Computed density of states near the Fermi level and substitution energy across germanium-doped crystals that contain carbon

What follows is a table of density of states near the Fermi level and substitution energy for 9 germanium-doped crystals that contain carbon, computed with r2SCAN in VASP.

```
crystal	crystal structure	defect	DOS within 0.4 eV of the Fermi level (states/eV per atom)	substitution energy (eV)
YC2	I4/mmm	Ge-doped, cell of 24 atoms	0.258	2.246
Sr2Sc2As2C	P-6m2	Ge-doped, cell of 28 atoms	0.290	-1.663
Ti5Al2C3	R-3m	Ge-doped, cell of 40 atoms	0.315	-0.515
Nb2Si3C5	P3m1	Ge-doped, cell of 40 atoms	0.320	3.036
Nb2AsC	P6_3/mmc	Ge-doped, cell of 32 atoms	0.331	0.593
Ta2GaC	P6_3/mmc	Ge-doped, cell of 32 atoms	0.385	4.940
Nb2C	CdI2 type	Ge-doped, cell of 27 atoms	0.476	4.038
TiV3Al2C2	P3m1	Ge-doped, cell of 32 atoms	0.511	0.190
Ti10Ga6C	P-31m	Ge-doped, cell of 51 atoms	0.833	-0.723
```

- Of all entries, Ge-doped Ti10Ga6C shows the highest density of states near the Fermi level, 0.833 states/eV per atom, and Ge-doped YC2 the lowest, 0.258 states/eV per atom.
- Substitution energy and density of states near the Fermi level show no clear relation here.
- Splitting the table, the 3 crystals that contain titanium average 0.553 states/eV per atom in density of states near the Fermi level, and the others 0.343 states/eV per atom.

The defects are neutral, and their energies are for atoms exchanged with the pure elements.